Results for crystals of two elements: volume per atom and density

This entry records the volume per atom and density of 11 crystals of two elements. The values came from PBE calculations run in VASP. Mean atomic masses were taken from the formulas, not from the calculations.

| crystal | volume per atom (Å³) | density (g/cm³) | mean atomic mass (u) |
|---|---|---|---|
| CoCu (Cmme) | 11.6 | 8.8 | 61.24 |
| NiRu (P2/m) | 12.4 | 10.7 | 79.88 |
| Hf4C3 (I4/mmm) | 14.2 | 12.5 | 107.14 |
| NbP (I4_1md) | 16.0 | 6.4 | 61.94 |
| SnC (wurtzite) | 16.4 | 6.6 | 65.36 |
| MgAl4 (R-3m) | 17.6 | 2.5 | 26.45 |
| Ga2S3 (R-3c) | 18.7 | 4.2 | 47.13 |
| MgZn (R-3m) | 18.9 | 3.9 | 44.84 |
| Cu2Te (I4_1/amd) | 21.0 | 6.7 | 84.90 |
| Ge15C (Amm2) | 22.2 | 5.2 | 68.84 |
| Si5Sn3 (C2/c) | 25.7 | 4.0 | 62.07 |

The highest density in the table was found for Hf4C3, at 12.5 g/cm³. The lowest density was that of MgAl4, at 2.5 g/cm³. The table showed a tendency for the density to be higher in crystals whose mean atomic mass was higher. Ge15C and CoCu were one exception. Although Ge15C had the higher mean atomic mass (68.84 u, against 61.24 u for CoCu), its density of 5.2 g/cm³ was lower than the 8.8 g/cm³ of CoCu. Density is mean atomic mass divided by volume per atom. The atoms of Ge15C were heavier than those of CoCu, but they also occupied more space, 22.2 Å³ against 11.6 Å³. The larger volume made Ge15C the less dense crystal. The mean atomic mass of CoCu (61.24 u) was close to that of Si5Sn3 (62.07 u). Their density still differed clearly, at 8.8 g/cm³ against 4.0 g/cm³.